Below are mean nearest-neighbour distance and lattice parameter c of 6 crystals with the wurtzite structure. All values were calculated with rSCAN using VASP 6.6.1.

| crystal | mean nearest-neighbour distance (Å) | c (Å) |
|---|---|---|
| MgTe | 2.7978 | 7.4551 |
| CdTe | 2.8427 | 7.6060 |
| InAs | 2.6436 | 7.0870 |
| BP | 1.9545 | 5.2832 |
| MgO | 1.9648 | 5.0155 |
| AlP | 2.3654 | 6.3405 |

The mean nearest-neighbour distance is largest for CdTe at 2.8427 Å and smallest for BP at 1.9545 Å. The lattice parameter c and the mean nearest-neighbour distance tend to increase together across the table. Counterexample: BP, lattice parameter c 5.2832 Å, mean nearest-neighbour distance 1.9545 Å, against MgO, lattice parameter c 5.0155 Å, mean nearest-neighbour distance 1.9648 Å. The lattice parameter c is larger for BP, the mean nearest-neighbour distance smaller.